The numbers below are calculated, not measured. They give volume per atom and effective hole mass for 6 crystals that contain scandium, from LDA runs in VASP.

```
crystal,structure,volume per atom (Å³),hole mass (mₑ)
ScAl2GaN4,R-3m,9.1,0.71
Sc2Ga2InN5,R-3m,10.5,0.74
Sc5GaN6,P-62m,12.5,0.37
Sc3PO7,R3m,12.7,2.92
ScNbCo2Bi2,R3m,18.1,1.06
ScPtSb,half-Heusler,20.6,0.24
```

Sc3PO7 has the largest effective hole mass, at 2.92 mₑ. ScPtSb has the smallest, at 0.24 mₑ. In this set, volume per atom and effective hole mass look unrelated.